Calculations with LDA in CP2K 2026.2 were carried out for 13 crystals of four elements. The table lists the resulting mean nearest-neighbour distance and density. Unlike the other columns, the mean atomic mass came directly from the composition.

```
crystal        structure  mean nearest-neighbour distance (Å)  mean atomic mass (u)  density (g/cm³)
Cu2ZnSnSe4           I-4                                 2.40                  78.4            5.877
Ga4SbAsP2            I-4                                 2.39                  67.2            5.042
Si4Ge4PbC           Imm2                                 2.28                  62.2            5.261
Na2ZnSnO4            P-1                                 2.13                  36.8            5.577
Al5Ga3In2Sb10         Pm                                 2.64                  89.6            5.090
MgCdI2Br2           Pmm2                                 2.64                  91.7            4.488
Cd2Ge2Te3Se         Pmmm                                 2.88                 104.0            6.916
CrAgTeSe             R3m                                 2.61                  91.6            6.917
NaLaNi4Si2         P-6m2                                 2.42                  56.6            5.745
Cu6I3Br2F           P31m                                 2.31                  78.4            5.873
In7SbAs5P            R3m                                 2.61                  95.1            5.622
Tl2Ge2Br3Cl3       P-4m2                                 2.78                  90.0            5.349
NiCu2Ag3Sn2          R3m                                 2.65                  93.4            9.955
```

The mean nearest-neighbour distance ranged from 2.13 Å for Na2ZnSnO4 to 2.88 Å for Cd2Ge2Te3Se. As a rule, where the mean atomic mass was higher, the mean nearest-neighbour distance was larger too. In7SbAs5P and Tl2Ge2Br3Cl3 went against this trend. In7SbAs5P had the higher mean atomic mass of the two (95.1 u against 90.0 u), yet its mean nearest-neighbour distance was smaller: 2.61 Å against 2.78 Å.